Calculated outward shift of the neighbours, defect formation energy, maximum shift of a host atom and maximum gap near the Fermi level are given here for 6 sulfur vacancies in crystals that contain sulfur. The method is PBE+D3(BJ), and the program is Quantum ESPRESSO.

```
crystal    crystal structure                                                                 defect  mean outward shift of neighbours (Å)  defect formation energy (eV)  max. shift of a host atom (Å)  max. gap near the Fermi level (eV)
In2SeS                   R3m                                            S vacancy, cell of 27 atoms                                  -0.3                          2.56                          0.305                               0.638
GaInS2                   R3m                             S vacancy (next to 3 In), cell of 27 atoms                                  -0.3                          1.90                          0.310                               1.135
BiSCl                   Pnma                                            S vacancy, cell of 23 atoms                                  -0.2                          1.74                          0.492                               1.546
Al4TeSe2S               P3m1                                            S vacancy, cell of 31 atoms                                  -0.2                          4.11                          0.210                               0.336
SnS2               CdI2 type  S vacancy, −1.2% biaxial strain in the (0001) plane, cell of 26 atoms                                   0.0                          2.04                          0.712                               0.503
SnSeS                   P3m1                              S vacancy (site 4 of 4), cell of 35 atoms                                   0.1                          1.50                          0.627                               0.315
```

The maximum shift of a host atom ranges from 0.210 Å for the S vacancy in Al4TeSe2S to 0.712 Å for the S vacancy in SnS2. The table shows a tendency. As the maximum shift of a host atom grows, the outward shift of the neighbours mostly grows as well. Compare the S vacancy in GaInS2 with the S vacancy in Al4TeSe2S. The maximum shift of a host atom of the S vacancy in GaInS2 is larger: 0.310 Å against 0.210 Å. The outward shift of the neighbours of the S vacancy in GaInS2 is smaller: -0.3 Å against -0.2 Å.